**Maximum atomic spin moment and minimum optical phonon frequency of crystals of three elements: calculated values**

This table holds calculated maximum atomic spin moment and minimum optical phonon frequency for 8 crystals of three elements. The calculations used PBE and were run in the unnamed code.

```
crystal,max. spin moment of an atom (μB),min. optical phonon at Γ (cm⁻¹)
GdPd2P2 (I4/mmm),6.90,61.6
Mn2ZnPd (P4/mmm),3.64,132.3
TiFe2Pd (P4mm),2.86,143.6
Fe2Co3Pt (Cmmm),2.81,-46.9
HfVO4 (I4_1md),0.81,89.5
CuSeO4 (Cmcm),0.64,32.2
Cu2SnO4 (spinel),0.63,67.8
CaNi3C (Pm-3m),0.11,80.1
```

Of the crystals in the table, TiFe2Pd has the highest minimum optical phonon frequency, at 143.6 cm⁻¹, and Fe2Co3Pt has the lowest minimum optical phonon frequency, at -46.9 cm⁻¹. I see no clear connection between the minimum optical phonon frequency and the maximum atomic spin moment of these crystals. For the crystals that contain palladium, 3 in all, the mean minimum optical phonon frequency comes to 112.5 cm⁻¹, against 44.5 cm⁻¹ for the remaining ones.

Where the table shows a negative frequency, I read it as an imaginary one. It tells me that the structure, as built, is not stable.